## Films with (11-20) faces that contain phosphorus: ionisation energy, electron affinity and band gap

I ran revPBE calculations in GPAW for 10 films with (11-20) faces that contain phosphorus. The table gives their ionisation energy, electron affinity and band gap. The crystal structures had been relaxed beforehand with PBEsol, a different method from the one used here.

```
crystal,crystal structure,film,ionisation energy (eV),electron affinity (eV),band gap (eV)
Al2GaP3(11-20),P3m1,3.9 Å,5.7,3.5,2.2
Zn2PI(11-20),R3m,6.0 Å,5.4,3.3,2.2
Ga2AsP(11-20),P3m1,3.9 Å,5.4,3.5,2.0
InBAsP(11-20),P3m1,3.7 Å,5.1,4.0,1.1
In2AsP(11-20),P3m1,8.4 Å,5.1,3.6,1.5
Al2SbP(11-20),P3m1,8.2 Å,5.0,3.7,1.3
In3SbP2(11-20),P3m1,4.3 Å,5.0,3.3,1.7
AlGaSbP(11-20),R3m,8.2 Å,4.9,4.0,0.9
MgCd2AsP(11-20),P3m1,6.3 Å,4.8,4.6,0.2
Ga2InSbP2(11-20),P3m1,6.1 Å,4.8,4.5,0.3
```

Band gap and electron affinity mostly move in opposite directions. Where the band gap is larger, the electron affinity is usually smaller. Al2GaP3(11-20) is one case that doesn't fit. Its band gap of 2.2 eV is larger than the 1.7 eV of In3SbP2(11-20). Its electron affinity of 3.5 eV is larger than the 3.3 eV of In3SbP2(11-20).